### Bulk modulus, formation energy and volume per atom in crystals of two elements

The bulk modulus, formation energy and volume per atom shown here were calculated for 11 crystals of two elements with VASP at the LDA level.

```
crystal,structure,bulk modulus (GPa),formation energy (eV/atom),volume per atom (Å³)
Cu2Se,antifluorite,110,0.0294,15.15
SiGe,NiAs type,84,0.2879,17.50
VMo,CsCl type,257,-0.1356,13.71
AlIr,CsCl type,260,-0.9666,13.20
LaSc3,Cu3Au type,49,0.0877,24.95
La3Y,Cu3Au type,34,0.0074,31.82
Li2S,antifluorite,46,-1.4650,14.42
ZnFe3,Cu3Au type,204,0.0405,10.86
YAg2,cubic Laves,99,-0.2235,19.84
HfC,rock salt,268,-1.0385,12.00
TaN,WC type,381,-1.5677,10.50
```

For most crystals, the higher the bulk modulus, the smaller the volume per atom. The trend does not always hold. YAg2 has a higher bulk modulus than Li2S (99 GPa against 46 GPa), yet its volume per atom is larger: 19.84 Å³ compared with 14.42 Å³. La3Y has the largest volume per atom in the table (31.82 Å³), and TaN has the smallest volume per atom (10.50 Å³). The 3 crystals that belong to the Cu3Au type have a mean volume per atom of 22.54 Å³, the others one of 14.54 Å³.

The densities here are likely slightly too high, since LDA usually underestimates volumes a little.